Hafnium-doped crystals: substitution energy, distance to the site's neighbours, change in volume per atom and maximum gap near the Fermi level

This table gives calculated values of substitution energy, distance to the site's neighbours, change in volume per atom and maximum gap near the Fermi level for 6 hafnium-doped crystals. The calculations were done with PBEsol in GPAW.

\begin{tabular}{lrrrrrr}
\hline
crystal & crystal structure & defect & substitution energy (eV) & mean distance to neighbours (Å) & change in volume (\%) & max. gap near the Fermi level (eV) \\
\hline
Ti4Pt4SiGe3 & Amm2 & Hf-doped, cell of 24 atoms & -0.120 & 2.605 & 1.34 & 0.880 \\
YVO4 & I4\_1/amd & Hf-doped, cell of 36 atoms & 1.627 & 1.927 & 2.71 & 2.960 \\
CrCuSnS4 & Imma & Hf-doped, cell of 28 atoms & -3.138 & 2.517 & -0.66 & 0.342 \\
NbCu3Se4 & P-43m & Hf-doped, cell of 32 atoms & -0.117 & 2.522 & 0.31 & 1.322 \\
Ge3N4 & I-43d & Hf-doped, cell of 28 atoms & -2.708 & 2.026 & 2.62 & 1.674 \\
TiSi3C4 & P-4m2 & Hf-doped, cell of 32 atoms & 0.409 & 2.115 & 1.43 & 0.860 \\
\hline
\end{tabular}

Of the crystals in the table, Hf-doped YVO4 has the largest maximum gap near the Fermi level, at 2.960 eV, and Hf-doped CrCuSnS4 has the smallest, at 0.342 eV. Broadly speaking, where the maximum gap near the Fermi level is larger, the change in volume per atom is larger as well. Compare Hf-doped NbCu3Se4 with Hf-doped TiSi3C4. Although Hf-doped NbCu3Se4 has the larger maximum gap near the Fermi level of the two (1.322 eV and 0.860 eV), its change in volume per atom of 0.31 % is smaller than the 1.43 % of Hf-doped TiSi3C4. The defect energies are for neutral defects, with atoms exchanged with the pure elements.